Table entries give the volume per atom and band gap for 9 crystals of three elements. These values come from WC calculations carried out in ABINIT 10.8.3.

| crystal | structure | volume per atom (Å³) | band gap (eV) |
|---|---|---|---|
| MgBe2N2 | P-3m1 | 7.595 | 4.042 |
| MgZn2O3 | P-3m1 | 9.581 | 1.953 |
| AlBiO3 | P4mm | 11.691 | 1.859 |
| SrTiO3 | cubic perovskite | 11.808 | 1.841 |
| AlBiO3 | cubic perovskite | 10.594 | 1.541 |
| RbGeI3 | cubic perovskite | 40.320 | 0.308 |
| Ga2CoRu | Heusler | 12.582 | 0.000 |
| HfTaC2 | P4/mmm | 11.561 | 0.000 |
| HfIrAs | half-Heusler | 18.721 | 0.000 |

The table shows a tendency for the band gap to decrease as the volume per atom increases. The tendency does not hold for AlBiO3 (P4mm) and AlBiO3 (cubic perovskite). Of the two, AlBiO3 (P4mm) has the larger volume per atom, at 11.691 Å³ compared with 10.594 Å³. Its band gap, however, is larger: 1.859 eV compared with 1.541 eV. The volume per atom ranges from 7.595 Å³ for MgBe2N2 to 40.320 Å³ for RbGeI3.